The following table contains calculated values of the density, formation energy and mean nearest-neighbour distance for 16 crystals that contain arsenic. The calculations were performed in the unnamed plane-wave code with r2SCAN. The mean atomic mass is included for reference. It is determined by the formula, not by the calculations. Calculations of this kind do not establish whether all of these crystals can be made, and some of them exist only on paper.

```
crystal	structure	density (g/cm³)	formation energy (eV/atom)	mean nearest-neighbour distance (Å)	mean atomic mass (u)
SrTaNiAs2	I-4m2	7.66	-0.73	2.666	95.42
Ga2In3As5	R3m	5.44	-0.39	2.529	85.85
TaAs	P-62m	10.68	-0.02	2.521	127.94
Ga3AsN4	P3m1	5.64	-0.14	1.951	42.51
Al4In2Sb4AsP	Cm	4.51	-0.28	2.608	77.54
Al3Ga2As5	R3m	4.33	-0.56	2.456	59.50
ZrPd7As2	I4/mmm	9.92	-0.57	2.591	98.60
TlBAsP	R3m	6.62	0.31	2.160	80.27
BaHfAs2	R-3m	7.26	-1.28	2.889	116.42
WAs	wurtzite	12.31	0.50	2.515	129.38
Al2InAsP2	P3m1	3.68	-0.57	2.422	50.94
AlGaInAs3	P3m1	4.90	-0.47	2.482	72.72
Ga4SbAs3	Cm	5.36	-0.37	2.478	78.18
AlGa3Sb2As2	Cmm2	5.06	-0.33	2.528	78.69
Al6AsN5	P31m	3.57	-1.29	1.937	25.57
Ga5As4P	Cm	5.08	-0.47	2.417	67.93
```

A tendency is apparent: where the density is higher, the mean atomic mass is usually higher as well. One exception is Ga3AsN4, compared with Al4In2Sb4AsP. Although the density of Ga3AsN4 is higher (5.64 g/cm³ against 4.51 g/cm³), its mean atomic mass (42.51 u) is lower than that of Al4In2Sb4AsP (77.54 u). Although the atoms of Al4In2Sb4AsP are heavier, its density is lower than that of Ga3AsN4. This follows from the larger volume per atom: 28.5 Å³ for Al4In2Sb4AsP and 12.5 Å³ for Ga3AsN4. The highest density in the table belongs to WAs (12.31 g/cm³). The lowest belongs to Al6AsN5 (3.57 g/cm³).